The table below gives the mean nearest-neighbour distance, formation energy, bulk modulus and density of states near the Fermi level of 8 crystals that contain niobium, as calculated with PBEsol in the unnamed plane-wave code.

| crystal | structure | mean nearest-neighbour distance (Å) | formation energy (eV/atom) | bulk modulus (GPa) | DOS within 0.2 eV of the Fermi level (states/eV per atom) |
|---|---|---|---|---|---|
| BaCaNb2O6 | P4/mmm | 2.166 | -2.8965 | 189 | 0.235 |
| NbO2 | I4_1/amd | 2.003 | -2.5964 | 200 | 0.248 |
| NbO | Pm-3m | 2.096 | -2.1236 | 264 | 0.373 |
| Ti3Nb2N5 | R-3m | 2.127 | -1.6234 | 313 | 0.414 |
| Nb3CN2 | I4/mmm | 2.177 | -0.9998 | 321 | 0.443 |
| Nb4WC2N3 | P-6m2 | 2.206 | -0.9095 | 339 | 0.346 |
| TaNbP2 | Pmma | 2.515 | -0.6480 | 194 | 0.581 |
| Ti2NbPt | Heusler | 2.721 | -0.5657 | 188 | 0.975 |

Crystals with a larger mean nearest-neighbour distance tend, on the whole, to have a higher formation energy as well. The tendency does not hold for BaCaNb2O6 and NbO. With a mean nearest-neighbour distance of 2.166 Å, BaCaNb2O6 lies above NbO at 2.096 Å, yet the formation energy of BaCaNb2O6 is lower, with -2.8965 eV/atom against -2.1236 eV/atom.